Computed density and mean nearest-neighbour distance, crystals that contain sulfur

Calculated values of density and mean nearest-neighbour distance follow for 9 crystals that contain sulfur. Method: MACE-MPA-0. Program: MACE 0.3.16. The mean atomic mass comes from the formula, not from the calculations.

| crystal | structure | density (g/cm³) | mean atomic mass (u) | mean nearest-neighbour distance (Å) |
|---|---|---|---|---|
| Pb5Te4S | R3m | 5.9 | 157.85 | 3.02 |
| ZrHfGe2S8 | Immm | 4.4 | 55.95 | 2.44 |
| CrAuS2 | R3m | 7.0 | 78.27 | 2.41 |
| Ba3SnS4 | Pm-3m | 4.3 | 82.37 | 3.16 |
| ZnCuS2 | Pmc2_1 | 4.2 | 48.26 | 2.30 |
| KNa2PS4 | I-42m | 2.0 | 30.54 | 2.41 |
| Cu2S | P4_32_12 | 5.9 | 53.05 | 2.30 |
| Ti2TaVS8 | Cmm2 | 4.2 | 48.68 | 2.36 |
| Zn3HgSe2S2 | Amm2 | 5.4 | 77.35 | 2.43 |

At the top of the range in density stands CrAuS2, with 7.0 g/cm³. At the bottom stands KNa2PS4, with 2.0 g/cm³. Crystals with a higher mean atomic mass mostly have a higher density as well. Ba3SnS4 goes against this. Its mean atomic mass is higher than that of Cu2S (82.37 u against 53.05 u), yet its density is lower (4.3 g/cm³ against 5.9 g/cm³). Why is Ba3SnS4 less dense than Cu2S when its atoms are heavier? They take up more room, at 31.7 Å³ per atom against 15.0 Å³. Density is mean atomic mass over volume per atom, and here the volume wins.